### Crystals that contain oxygen: band gaps

Computed with AM05 (SIESTA 5.4.2): band gaps for 8 crystals that contain oxygen. Relaxation was done separately, with PBE. Mean atomic masses are from the formulas, not from the runs.

\begin{tabular}{lrr}
\hline
crystal & mean atomic mass (u) & band gap (eV) \\
\hline
PbZrO3 (cubic perovskite) & 69 & 2.239 \\
ZrNbPb2O6 (Fm-3m) & 69 & 0.000 \\
CaFe2PbO6 (P4/mmm) & 45 & 0.000 \\
Sr2ZrHfO6 (P4/mbm) & 54 & 3.684 \\
HfWO4 (P-42\_1m) & 71 & 0.000 \\
HfSnO4 (Cmmm) & 60 & 1.911 \\
Rb2Sn2O3 (R-3m) & 65 & 1.288 \\
Sr2YRuO6 (R-3) & 46 & 0.000 \\
\hline
\end{tabular}

Averaged over the 3 crystals that contain zirconium, the band gap is 1.974 eV, against 0.640 eV for the rest. There is no clear relation between the mean atomic mass and the band gap in this table.